This table records the effective electron mass and minimum direct gap calculated for 9 single layers. GPAW 26.7.0 was used with GLLB-SC throughout. All crystals were taken in structures that had already been relaxed with r2SCAN.

```
crystal   electron mass (mₑ)  minimum direct gap (eV)
VReSe4                 0.575                     1.48
ZnSnS2                 0.597                     3.35
GaSnSbS4               0.637                     1.22
CdCl2                  0.552                     6.66
HgCl2                  0.762                     4.51
PdS2                   0.610                     2.45
HgI2                   0.502                     3.23
HgBr2                  0.640                     3.87
HfBr2                  0.448                     1.59
```

Within this table, no clear connection was found between the effective electron mass of a crystal and its minimum direct gap. The largest minimum direct gap in the table, 6.66 eV, was found for CdCl2. The smallest, 1.22 eV, was found for GaSnSbS4.